### Formation energy, Debye temperature and shear modulus of crystals that contain antimony

We calculated the formation energy, Debye temperature and shear modulus of 10 crystals that contain antimony with r2SCAN, using GPAW. The results are shown in the table below. The mean atomic mass is not a result of the calculations. It follows directly from the chemical formula.

```
crystal       structure  formation energy (eV/atom)  elastic Debye temperature (K)  shear modulus (GPa)  mean atomic mass (u)
Mg3Sb        Cu3Au type                      -0.188                          287.5                   21                 48.67
Al2Ga2SbAs3        Cmm2                      -0.443                          344.7                   42                 67.49
LiScRhSb          F-43m                      -0.944                          378.4                   59                 69.14
Ga4SbAs3          P-43m                      -0.377                          323.9                   43                 78.18
Ga3SbAs2           P3m1                      -0.353                          310.6                   40                 80.13
In2SbP            P-4m2                      -0.264                          240.2                   27                 95.59
LiLaCdSb2          Pmmm                      -0.697                          219.0                   24                100.36
LiLuRhSb          F-43m                      -0.901                          305.7                   55                101.64
AlIn2Sb3           P3m1                      -0.246                          229.7                   26                103.65
RuSb2              Pnnm                      -0.297                          373.1                   88                114.86
```

As a rule, crystals with a higher Debye temperature also have a higher shear modulus, though the rule does not hold in every case. Mg3Sb does not follow this pattern. Its Debye temperature of 287.5 K is higher than the 229.7 K of AlIn2Sb3, yet its shear modulus, 21 GPa, is lower than that of AlIn2Sb3 (26 GPa).